We run SevenNet-0 calculations in SevenNet 0.13.0 on 10 crystals that contain oxygen and collect their formation energy and Young's modulus in the table below.

| crystal | structure | formation energy (eV/atom) | Young's modulus (GPa) |
|---|---|---|---|
| SrLaTiAlO6 | F-43m | -3.25 | 250 |
| Ba4Zr2TiNbO12 | I4/mmm | -3.12 | 209 |
| YTaSi2O8 | I-4m2 | -2.96 | 219 |
| SiO2 | P3_221 | -2.84 | 92 |
| Hf2Sb2O7 | Fd-3m | -2.38 | 182 |
| ScZn4InO7 | P6_3/mmc | -1.86 | 120 |
| Mg2Zn2CdO5 | Cm | -1.84 | 100 |
| Ca2Eu2As2O | I4/mmm | -1.76 | 60 |
| Mg2ZnCd2O5 | Cm | -1.75 | 89 |
| ZnCdO2 | P-4m2 | -1.23 | 77 |

Of all these crystals, SrLaTiAlO6 shows the lowest formation energy at -3.25 eV/atom, while ZnCdO2 reaches -1.23 eV/atom, the highest formation energy here. Formation energy and Young's modulus tend to pull in opposite directions here: a higher formation energy usually comes with a lower Young's modulus. ScZn4InO7 breaks this: its formation energy is -1.86 eV/atom against -2.84 eV/atom for SiO2, so it has the higher formation energy, yet its Young's modulus of 120 GPa is higher than the 92 GPa of SiO2.